**A table of work function, surface energy and density of states near the Fermi level for films with (111) faces that contain gold**

This table gives calculated work function, surface energy and density of states near the Fermi level for 6 films with (111) faces that contain gold. The calculations used PBEsol and were run in GPAW 26.7.0.

| crystal | crystal structure | film | work function (eV) | surface energy (J/m²) | DOS within 0.2 eV of the Fermi level (states/eV per atom) |
|---|---|---|---|---|---|
| Cu3Au(111) | Cu3Au type | 4.3 Å | 5.1 | 1.4 | 0.32 |
| In2Au(111) | antifluorite | 7.5 Å | 4.0 | 0.7 | 0.44 |
| Au(111) | bcc | 9.4 Å | 4.7 | 1.7 | 0.25 |
| Al2Au(111) | antifluorite | 13.9 Å | 4.3 | 1.2 | 0.44 |
| Ga2Au(111) | antifluorite | 7.0 Å | 4.2 | 0.8 | 0.42 |
| AuPd3(111) | Cu3Au type | 6.8 Å | 5.5 | 1.5 | 1.61 |

Of all entries, Au(111) has the highest surface energy (1.7 J/m²) and In2Au(111) the lowest surface energy (0.7 J/m²). On the whole, the surface energy and the work function rise together, though not in every case. Au(111) and Cu3Au(111) run the other way. The surface energy of Au(111), at 1.7 J/m², is higher than the 1.4 J/m² of Cu3Au(111), yet the work function of Au(111) is smaller, at 4.7 eV against 5.1 eV.